**Computed lattice parameter a and band gap for crystals of space group P4mm that contain oxygen**

We calculate lattice parameter a and band gap for 17 crystals of space group P4mm that contain oxygen with PBE, running SIESTA, and list the results below.

| crystal | a (Å) | band gap (eV) |
|---|---|---|
| KSnO3 | 3.8137 | 0.0 |
| CaTiO3 | 3.8251 | 2.2 |
| KNbSO2 | 3.8615 | 1.6 |
| SrTiO3 | 3.9295 | 1.8 |
| SrTi2PbO6 | 3.9421 | 1.8 |
| ZrTiSn2O6 | 3.9579 | 1.2 |
| InCuO2 | 3.9862 | 0.0 |
| CaZrO3 | 4.0562 | 3.4 |
| CaZr2PbO6 | 4.1307 | 2.9 |
| SrHf2PbO6 | 4.1491 | 3.1 |
| PbZrO3 | 4.1660 | 2.2 |
| ZrHfPb2O6 | 4.1671 | 2.3 |
| SrZr2PbO6 | 4.1695 | 3.0 |
| ZrSnPb2O6 | 4.1875 | 1.9 |
| Ta3SbO10 | 5.3200 | 0.8 |
| ReMoO6 | 5.3703 | 0.0 |
| BaSrTi2O6 | 5.6195 | 1.8 |

For this set, knowing the band gap tells us little about the lattice parameter a. We follow one element down its group while the rest stays fixed: SrTi2PbO6 1.8 eV, SrZr2PbO6 3.0 eV, SrHf2PbO6 3.1 eV. The band gap grows at every step.